Below are 15 crystals of three elements with their Fermi velocity and density of states near the Fermi level, as calculated in GPAW 26.7.0 with LDA. The structures used here come from an earlier relaxation with r2SCAN.

| crystal | mean Fermi velocity (×10⁵ m/s) | DOS within 0.2 eV of the Fermi level (states/eV per atom) |
|---|---|---|
| NiPtRu2 (Pmmm) | 2.9 | 1.462 |
| BaNiIr2 (R3m) | 1.1 | 1.022 |
| TaNbRe2 (C2/m) | 6.1 | 0.584 |
| GaInSb2 (P4/mmm) | 8.7 | 0.583 |
| WMoC2 (R-3m) | 6.1 | 0.579 |
| BaAlSi (P-6m2) | 4.5 | 0.552 |
| PtGeO2 (R-3m) | 3.6 | 0.523 |
| VWC2 (P-6m2) | 4.7 | 0.509 |
| PdPtSi (I-4m2) | 6.5 | 0.457 |
| Ga2TeS (R-3m) | 8.3 | 0.434 |
| GaCuS2 (R-3m) | 4.3 | 0.368 |
| TlAgO2 (R-3m) | 2.3 | 0.257 |
| BaHfAs2 (R-3m) | 5.7 | 0.187 |
| RuMoSi (half-Heusler) | 3.6 | 0.181 |
| AlAuSe2 (R3m) | 3.3 | 0.165 |

In terms of density of states near the Fermi level, AlAuSe2 sits at the low end with 0.165 states/eV per atom and NiPtRu2 at the high end with 1.462 states/eV per atom. In this table the Fermi velocity and the density of states near the Fermi level do not seem to be related in any clear way. The 3 crystals that contain platinum have a mean density of states near the Fermi level of 0.814 states/eV per atom, the others one of 0.452 states/eV per atom.